**Band gap and lattice parameter c of crystals of space group Cc that contain selenium**

Here we give the band gap and lattice parameter c for 6 crystals of space group Cc that contain selenium. These are calculated values, obtained with LDA in VASP 6.6.1.

```
crystal	band gap (eV)	c (Å)
ZnCd2Se3	0.629	7.16
Ga2Se3	0.911	7.27
MgCd2Se3	1.111	7.33
BeCd2Se3	1.252	6.87
Zn3SeS2	1.797	6.60
Li2SeO3	3.571	5.97
```

ZnCd2Se3 and Li2SeO3 mark the lower and upper limits of the band gap, with 0.629 eV and 3.571 eV respectively. On the whole, the larger the band gap, the smaller the lattice parameter c. The trend has exceptions. MgCd2Se3 has a larger band gap than ZnCd2Se3 (1.111 eV against 0.629 eV), yet its lattice parameter c, 7.33 Å, is larger than that of ZnCd2Se3, 7.16 Å. Mean band gap: 0.997 eV for the 3 crystals that contain cadmium, 2.093 eV for all others.

It is worth remembering that LDA usually gives band gaps smaller than those measured.